## Calculated minimum direct gap and ionisation energy of films with (110) faces that contain antimony

We calculate the minimum direct gap and ionisation energy of 6 films with (110) faces that contain antimony with HSE06@PBE, using GPAW 26.7.0, and collect the results in the table below. Before these calculations, we relax the crystal structures with r2SCAN.

| crystal | crystal structure | film | minimum direct gap (eV) | ionisation energy (eV) |
|---|---|---|---|---|
| Na3Sb(110) | Fm-3m | 10.7 Å | 0.760 | 3.6 |
| NbRuSb(110) | half-Heusler | 8.7 Å | 0.610 | 4.4 |
| NaSbO2(110) | C2/c | 9.2 Å | 2.808 | 4.7 |
| AlSb(110) | – | 9 Å, Sb at the surface | 1.896 | 5.2 |
| Al2SbAs(110) | – | 9 Å, As at the surface | 1.598 | 5.3 |
| BSbO4(110) | I4_1/amd | 4.4 Å | 3.243 | 9.4 |

Sorting by minimum direct gap, we find that the ionisation energy mostly rises along with it. A comparison of NaSbO2(110) and Al2SbAs(110) runs against this tendency. NaSbO2(110) has the larger minimum direct gap of the two (2.808 eV against 1.598 eV), while its ionisation energy (4.7 eV) is lower than that of Al2SbAs(110) (5.3 eV). The minimum direct gap is largest for BSbO4(110), at 3.243 eV, and smallest for NbRuSb(110), at 0.610 eV.